In the table below are the minimum direct gap, mean nearest-neighbour distance and effective electron mass of 8 crystals of four elements. These values were not taken from elsewhere but calculated by us with PBE in VASP 6.6.1.

```
crystal             minimum direct gap (eV)  mean nearest-neighbour distance (Å)  electron mass (mₑ)
Na2Bi2Te3Se (Imm2)                      0.5                                 3.07               0.096
RbMg2AsS (I-4m2)                        0.9                                 2.61               0.160
Mg3Cd3Se2S4 (P3m1)                      1.2                                 2.53               0.176
Y2Al2BN5 (R3m)                          1.7                                 1.88               0.217
CaCdAsBr (Pmm2)                         1.5                                 2.72               0.249
Ga2Tl2Te3Se (Fmm2)                      0.5                                 2.79               0.481
Sc3GaInN5 (R3m)                         1.7                                 2.24               0.539
Ag6MoSiO8 (R3)                          0.9                                 1.90               0.588
```

Among these crystals, Na2Bi2Te3Se has the largest mean nearest-neighbour distance, at 3.07 Å, while Y2Al2BN5 has the smallest, at 1.88 Å. There is a general tendency for the mean nearest-neighbour distance to be smaller where the minimum direct gap is larger, even if not every crystal follows it. This tendency does not hold everywhere. CaCdAsBr has a larger minimum direct gap than Ag6MoSiO8 (1.5 eV against 0.9 eV), yet its mean nearest-neighbour distance of 2.72 Å is larger than the 1.90 Å of Ag6MoSiO8.